**Crystals that contain lithium compared by longitudinal speed of sound, Debye temperature and density**

For a first look at crystals that contain lithium, the table shows the longitudinal speed of sound, Debye temperature and density of 7 of them, as calculated with AM05 in SIESTA.

```
crystal,longitudinal speed of sound (km/s),elastic Debye temperature (K),density (g/cm³)
LiAl (Fd-3m),7.7,613.77,1.78
LiAlGe (half-Heusler),6.3,503.60,3.30
LiBiF6 (R-3),3.5,273.33,5.23
NaLiHgTe2 (P-4m2),3.0,152.05,5.36
LiLaCdP2 (Pmmm),4.8,337.59,5.51
Li2TaNbO6 (R3),6.0,533.59,5.98
Li2TaSbO6 (R-3),6.6,585.64,6.36
```

In this table, the longitudinal speed of sound and the density are not related in any clear way. Of all the crystals in the table, Li2TaSbO6 has the highest density, 6.36 g/cm³, and LiAl has the lowest, 1.78 g/cm³. One caution: these calculations can't show whether every crystal here can be made. Some are only known on paper.